Lattice parameter a and formation energy for a set of crystals of space group P3m1 that contain carbon

Here we present lattice parameter a and formation energy for 11 crystals of space group P3m1 that contain carbon, all calculated with r2SCAN-L in VASP 6.6.1.

| crystal | a (Å) | formation energy (eV/atom) |
|---|---|---|
| VWSi2C4 | 3.101 | 0.0156 |
| WMoSi2C4 | 3.101 | 0.1366 |
| VMoSi2C4 | 3.103 | 0.0017 |
| NbWSi2C4 | 3.145 | 0.0651 |
| TaWSi2C4 | 3.150 | 0.0535 |
| HfMoSi2C4 | 3.213 | 0.0134 |
| HfV2SiC4 | 3.326 | -0.1188 |
| HfTa2SiC4 | 3.359 | -0.1272 |
| ZrTa2SiC4 | 3.361 | -0.1100 |
| HfTi2SiC4 | 3.369 | -0.3118 |
| Zr2HfSiC4 | 3.516 | -0.2953 |

The formation energy ranges from -0.3118 eV/atom for HfTi2SiC4 to 0.1366 eV/atom for WMoSi2C4. As a general tendency, the lattice parameter a is smaller in crystals whose formation energy is higher. The trend does not hold for NbWSi2C4 and VWSi2C4. Although NbWSi2C4 has the higher formation energy (0.0651 eV/atom versus 0.0156 eV/atom), its lattice parameter a of 3.145 Å is larger than the 3.101 Å of VWSi2C4.